## Mean nearest-neighbour distance and density of states near the Fermi level across crystals of space group P6_3/mmc

Listed are 9 crystals of space group P6_3/mmc with their mean nearest-neighbour distance and density of states near the Fermi level, as calculated with r2SCAN in the unnamed code.

| crystal | mean nearest-neighbour distance (Å) | DOS within 0.2 eV of the Fermi level (states/eV per atom) |
|---|---|---|
| VP | 2.36 | 0.946 |
| Cu3Ir | 2.58 | 0.891 |
| ScInCu | 2.75 | 0.694 |
| CuAgN | 2.19 | 0.600 |
| SrPtAs | 2.75 | 0.578 |
| Nb2PbC | 2.42 | 0.429 |
| Sc2BiP | 2.76 | 0.428 |
| Zr2InC | 2.52 | 0.259 |
| LuTaN2 | 2.25 | 0.012 |

The mean nearest-neighbour distance ranges from 2.19 Å for CuAgN to 2.76 Å for Sc2BiP. Across these crystals, the density of states near the Fermi level gives no clear indication of the mean nearest-neighbour distance.